I calculated the effective electron mass, effective hole mass and minimum direct gap of 14 crystals that contain fluorine with PBE in GPAW and list the results in the table below. All structures were relaxed with PBEsol prior to the calculations reported here. Some of these crystals exist only on paper, and calculations like mine do not show whether all of them can be made.

```
crystal         structure  electron mass (mₑ)  hole mass (mₑ)  minimum direct gap (eV)
Au4AsF              P-43m                 0.1           0.315                    0.295
Au4PF               P-43m                 0.2           0.438                    0.547
NiF2               rutile                 2.1           5.744                    1.393
CsSnF3   cubic perovskite                 0.3           0.212                    1.429
Pb2OF5               C2/m                 0.5           1.372                    1.528
SrPbNF                R3m                 0.3           1.930                    1.554
LiAlPF             P6_3mc                 0.1           0.287                    1.699
MgZnH3F              Amm2                 0.4           0.657                    2.234
MgCdH3F              Amm2                 0.4           0.692                    2.495
CsPbF3   cubic perovskite                 0.4           0.332                    2.659
SnF2           P2_12_12_1                 0.7           1.622                    3.750
GeF2           P2_12_12_1                 1.0           1.703                    4.327
PbF2                 Pnma                 0.9           1.731                    4.478
Mg4H7F               Amm2                 0.4           1.174                    4.816
```

The effective hole mass ranges from 0.212 mₑ for CsSnF3 to 5.744 mₑ for NiF2. A larger effective electron mass mostly goes along with a larger effective hole mass in this set. An exception is found for Pb2OF5 and SrPbNF: the effective electron mass of Pb2OF5 is larger (0.5 mₑ against 0.3 mₑ), yet its effective hole mass is smaller (1.372 mₑ against 1.930 mₑ).